# Mean nearest-neighbour distance, formation energy and maximum zone-centre phonon frequency without LO shift across crystals of space group I4/mmm that contain copper, as calculated

The mean nearest-neighbour distance, formation energy and maximum zone-centre phonon frequency without LO shift shown for these 13 crystals of space group I4/mmm that contain copper are calculated values, obtained with PET-OMAD-S in UPET.

| crystal | mean nearest-neighbour distance (Å) | formation energy (eV/atom) | max. phonon at Γ, no LO shift (cm⁻¹) |
|---|---|---|---|
| Ta2CuRu | 2.74 | -0.084 | 225.85 |
| CaCu2Si2 | 2.51 | -0.458 | 432.56 |
| Al6Cu2Ru | 2.49 | -0.199 | 318.17 |
| TaAl2Cu | 2.68 | -0.068 | 336.00 |
| KCu2Se2 | 2.62 | -0.538 | 198.70 |
| ScCu2Si2 | 2.42 | -0.566 | 518.80 |
| KCu2BN2 | 1.85 | 0.001 | 1610.78 |
| SrCu2Se2 | 2.63 | -0.836 | 179.69 |
| Hf2Cu | 2.81 | -0.157 | 155.15 |
| TlCu2Se2 | 2.62 | -0.236 | 194.82 |
| SrCu2Si2 | 2.56 | -0.405 | 347.14 |
| ScCu2 | 2.64 | -0.253 | 265.77 |
| Zr2Cu | 2.82 | -0.136 | 200.03 |

The largest mean nearest-neighbour distance in the table belongs to Zr2Cu, at 2.82 Å, and the smallest mean nearest-neighbour distance to KCu2BN2, at 1.85 Å. A larger mean nearest-neighbour distance generally goes with a lower maximum zone-centre phonon frequency without LO shift here, although individual crystals may not follow it. The rule does not hold for every pair. TaAl2Cu has a larger mean nearest-neighbour distance than KCu2Se2 (2.68 Å against 2.62 Å), yet a higher maximum zone-centre phonon frequency without LO shift (336.00 cm⁻¹ against 198.70 cm⁻¹).